Here we collect the minimum direct gap and effective hole mass of 9 crystals that contain scandium. The values come from calculations with LDA, run in FLEUR. The crystal structures had been relaxed with PBEsol before these calculations. The formula alone gives the mean atomic mass. No calculation is needed for it.

```json
[
  {"crystal": "ScAgSe2", "structure": "P-3m1", "mean atomic mass (u)": 78, "minimum direct gap (eV)": 0.925, "hole mass (mₑ)": 0.230},
  {"crystal": "ScAlN2", "structure": "P4/mmm", "mean atomic mass (u)": 25, "minimum direct gap (eV)": 0.563, "hole mass (mₑ)": 0.264},
  {"crystal": "LiScS2", "structure": "R-3m", "mean atomic mass (u)": 29, "minimum direct gap (eV)": 2.283, "hole mass (mₑ)": 0.483},
  {"crystal": "ScInN2", "structure": "C2/m", "mean atomic mass (u)": 47, "minimum direct gap (eV)": 1.391, "hole mass (mₑ)": 0.520},
  {"crystal": "NaScTe2", "structure": "I4/mcm", "mean atomic mass (u)": 81, "minimum direct gap (eV)": 0.739, "hole mass (mₑ)": 0.527},
  {"crystal": "Sc2AlGaN4", "structure": "R3m", "mean atomic mass (u)": 30, "minimum direct gap (eV)": 1.348, "hole mass (mₑ)": 0.670},
  {"crystal": "ScInO3", "structure": "R32", "mean atomic mass (u)": 42, "minimum direct gap (eV)": 3.060, "hole mass (mₑ)": 1.370},
  {"crystal": "ScAgO2", "structure": "P6_3/mmc", "mean atomic mass (u)": 46, "minimum direct gap (eV)": 2.681, "hole mass (mₑ)": 1.418},
  {"crystal": "ScTaO4", "structure": "I-4m2", "mean atomic mass (u)": 48, "minimum direct gap (eV)": 2.945, "hole mass (mₑ)": 1.759}
]
```

The minimum direct gap and the effective hole mass tend to rise together. A larger minimum direct gap usually goes with a larger effective hole mass. LiScS2 and NaScTe2 break the pattern. The minimum direct gap is 2.283 eV for LiScS2 and 0.739 eV for NaScTe2. The effective hole mass is 0.483 mₑ for LiScS2 and 0.527 mₑ for NaScTe2, so that of LiScS2 is smaller. The minimum direct gap is largest for ScInO3, at 3.060 eV. It is smallest for ScAlN2, at 0.563 eV.